### Computed defect formation energy and outward shift of the neighbours for point defects in crystals that contain nitrogen

We calculated the defect formation energy and outward shift of the neighbours of 9 point defects in crystals that contain nitrogen with r2SCAN, using VASP 6.6.1, and collect the results here.

```
crystal,crystal structure,defect,defect formation energy (eV),mean outward shift of neighbours (Å)
ZnGeN2,R3m,"Ge-on-Zn antisite, cell of 28 atoms",1.517,-0.10
InN,zinc blende,"N vacancy, cell of 31 atoms",1.758,-0.04
Nb3CN2,P-6m2,"N-on-C antisite, cell of 24 atoms",-2.122,0.01
HfTiCN,R3m,"N-on-C antisite, cell of 28 atoms",-1.777,0.02
Hf2CN,R-3m,"C vacancy, cell of 27 atoms",2.571,0.08
ScInN2,P2/m,"In vacancy (site 2 of 2), cell of 23 atoms",5.460,0.11
GaBN2,P3m1,"N vacancy (next to 3 B and 1 Ga), cell of 35 atoms",4.215,0.12
Ca2BrN,R-3m,"N vacancy, cell of 27 atoms",4.285,0.15
Al2Ga2InN5,R3m,"In-on-Al antisite (site 2 of 2), cell of 30 atoms",3.096,0.20
```

The defect formation energy spans from -2.122 eV for the N-on-C antisite in Nb3CN2 to 5.460 eV for the In vacancy in ScInN2. Crystals with a higher defect formation energy mostly have a larger outward shift of the neighbours as well, though the trend is not strict. Compare the In vacancy in ScInN2 and the In-on-Al antisite in Al2Ga2InN5. The defect formation energy is higher for the In vacancy in ScInN2 (5.460 eV against 3.096 eV), but the outward shift of the neighbours of the In vacancy in ScInN2 is smaller (0.11 Å against 0.20 Å), contrary to the trend. The mean defect formation energy is -0.443 eV for the 3 crystals that contain carbon and 3.389 eV for all others. For the defect energies, the defects are neutral and atoms are exchanged with the pure elements.